## Computed Young's modulus and mean nearest-neighbour distance for crystals of space group C222

We collect here the Young's modulus and mean nearest-neighbour distance of 18 crystals of space group C222. MACE-MPA-0 calculations in MACE provide every value.

```
crystal,Young's modulus (GPa),mean nearest-neighbour distance (Å)
HfGe2SnO8,162,1.95
ZrGe2SnO8,147,1.95
Hf2TiWO8,121,2.02
Hf3WO8,122,2.07
AlGa5As6,86,2.48
Al3In3As4P2,76,2.49
W2MoSi6,466,2.55
NbW2Si6,430,2.56
TiV2WGe8,251,2.61
Cd6TeSeS4,38,2.62
Mg4CoNi,63,2.65
Ta4Al11Rh,242,2.66
NiPdSn8,49,2.74
NiAuSn8,37,2.75
AlGaInSb2As,43,2.77
AgPdSn8,20,2.84
AuPdSn8,28,2.84
AuPdBi8,25,2.97
```

The mean nearest-neighbour distance and the Young's modulus mostly move in opposite directions in this table. One exception involves Ta4Al11Rh and Al3In3As4P2. Although Ta4Al11Rh has the larger mean nearest-neighbour distance, with 2.66 Å against 2.49 Å, its Young's modulus of 242 GPa is higher than that of Al3In3As4P2, 76 GPa.